### Point defects in crystals that contain oxygen: defect formation energy, outward shift of the neighbours and maximum shift of a host atom

We ran MACE-MPA-0 calculations in MACE 0.3.16 for 18 point defects in crystals that contain oxygen, and the table gives their defect formation energy, outward shift of the neighbours and maximum shift of a host atom.

```
crystal	crystal structure	defect	defect formation energy (eV)	mean outward shift of neighbours (Å)	max. shift of a host atom (Å)
SnSiO4	Cmmm	Si-on-Sn antisite, +1.5% biaxial strain in the (001) plane, cell of 24 atoms	-2.4	-0.17	0.2
Mg2GeSnO6	R3	Mg-on-Ge antisite, cell of 40 atoms	1.3	0.13	0.2
PbSb2S3O3	Cm	Pb-on-Sb antisite, cell of 27 atoms	1.6	0.15	0.2
Bi2SeO2	I4/mmm	Bi-on-Se antisite, cell of 25 atoms	1.9	0.02	0.0
BiSbO4	Cmmm	O vacancy (2-fold site), cell of 23 atoms	2.6	0.10	0.4
NbAlO4	Pbcn	O vacancy (next to 1 Al and 2 Nb), cell of 47 atoms	3.2	0.29	0.4
Ba2YCu3O8	P4/mmm	Cu vacancy (6-fold site), cell of 27 atoms	3.3	0.18	0.3
In5CuO8	F-43m	In vacancy (6-fold site), cell of 27 atoms	3.6	0.22	0.5
Cs2TiGe3O9	P6_3/m	O vacancy (next to 2 Ge), cell of 29 atoms	4.4	-0.28	0.4
Mg2TiSiO6	R3	Mg-on-Ti antisite, cell of 40 atoms	5.3	0.08	0.1
Cd2Sn3O8	C2/m	Cd vacancy, cell of 25 atoms	5.3	0.11	0.2
ZrHfO4	P-4m2	O vacancy (next to 2 Zr), +2.4% biaxial strain in the (001) plane, cell of 23 atoms	5.7	0.07	0.2
Zr3HfO8	Amm2	O vacancy (site 3 of 6), cell of 23 atoms	5.7	0.03	0.2
BaTiB2O6	R-3	O vacancy, cell of 29 atoms	5.8	0.34	0.3
Ba3HfNb2O9	P4/mmm	O vacancy (site 4 of 4), cell of 29 atoms	5.8	-0.04	0.0
Y2O3	C2/m	O vacancy (site 3 of 5), cell of 29 atoms	6.5	0.12	0.2
ScAlO3	R3c	Al vacancy, cell of 39 atoms	11.5	0.16	0.3
SiO2	P1	Si vacancy (site 3 of 4), cell of 23 atoms	14.2	0.01	1.2
```

The maximum shifts of a host atom do not follow the defect formation energies in any recognisable pattern.